**Crystals of two elements, with bulk modulus, minimum optical phonon frequency and mean nearest-neighbour distance**

The table lists bulk modulus, minimum optical phonon frequency and mean nearest-neighbour distance for 18 crystals of two elements. All values were calculated with PET-OMAD-S in UPET 0.3.1.

```
crystal   structure  bulk modulus (GPa)  min. optical phonon at Γ (cm⁻¹)  mean nearest-neighbour distance (Å)
Ca2Sb        I4/mmm                35.8                            71.30                                 3.17
Mg3Sn    Cu3Au type                50.9                           152.33                                 3.13
Mg2Sb        I4/mmm                45.7                            60.85                                 2.93
In4Se3         R-3m                49.5                            35.28                                 2.87
Ta8W         I4/mmm               183.5                            56.22                                 2.79
AuPt7         Fm-3m               244.8                            87.05                                 2.78
NbMo           Cmmm               202.3                           175.44                                 2.76
SiPb2          Imm2                37.3                            12.06                                 2.73
Hf2Si        I4/mcm               125.2                            98.45                                 2.71
TaMo5          P2/m               246.5                           114.08                                 2.71
Al3W2        I4/mmm               157.7                           110.64                                 2.62
ZrNi           Cmcm               132.2                           123.03                                 2.62
WAs          I4_1md               212.1                           100.62                                 2.54
Ga3Ni2        P-3m1               128.5                           119.55                                 2.41
KO         P6_3/mmc                34.2                            80.06                                 2.12
CoB            Pnma               318.5                           209.38                                 1.95
WO3          P6/mmm               176.8                          -211.37                                 1.90
AlH3           R-3c                34.0                           273.51                                 1.73
```

CoB has the highest bulk modulus in the table, at 318.5 GPa. AlH3 has the lowest, at 34.0 GPa. In this table, the minimum optical phonon frequency does not follow the bulk modulus in any clear way. Imaginary phonon frequencies are entered as negative numbers. Where one appears, the structure is not stable in this form.